Computed distance to the site's neighbours and change in volume per atom in a set of point defects in crystals that contain zinc

This table holds calculated distance to the site's neighbours and change in volume per atom for 12 point defects in crystals that contain zinc. The method was MACE-MPA-0+D3(BJ), and the program MACE.

```
crystal,crystal structure,defect,mean distance to neighbours (Å),change in volume (%)
ZnPS3,C2/m,"Bi-doped, cell of 30 atoms",2.6528,6.705
Zn2SiO4,I-42d,"Sb-doped, cell of 28 atoms",1.9292,4.042
MgZn4CdO6,P3m1,"S-doped, cell of 36 atoms",2.2979,2.670
MgZnSe2,R3m,7.14% P,2.3948,0.021
ZnO,zinc blende,"Cu-doped, cell of 32 atoms",2.0048,-0.082
Zn2Cd5HgSe8,P3m1,20% Sb,2.9289,-0.239
MgZnW2O8,P2,"Mo-doped, cell of 24 atoms",1.9675,-0.258
Mg3Zn3Se4S2,P-4m2,16.7% Fe,2.3922,-0.442
ZnAg2SiO4,Pc,"Cu-doped, cell of 32 atoms",2.0138,-0.633
ZnF2,rutile,"Al-doped, cell of 24 atoms",1.8601,-0.727
Zn3CdTeSe3,Pmm2,"S-doped, cell of 32 atoms",2.4628,-0.868
ZnPbSeS,P3m1,25% Al,2.3757,-5.129
```

Of all entries, Bi-doped ZnPS3 has the largest change in volume per atom (6.705 %) and ZnPbSeS with 25% Al the smallest (−5.129 %). The values of the distance to the site's neighbours and of the change in volume per atom appear unrelated in this table. Averaged over the 5 crystals that contain selenium, the change in volume per atom is −1.331 %, against 1.674 % for the remaining crystals. MgZnSe2 with 7.14% P and ZnPbSeS with 25% Al have nearly the same distance to the site's neighbours (2.3948 Å and 2.3757 Å) but clearly different values of change in volume per atom (0.021 % and −5.129 %).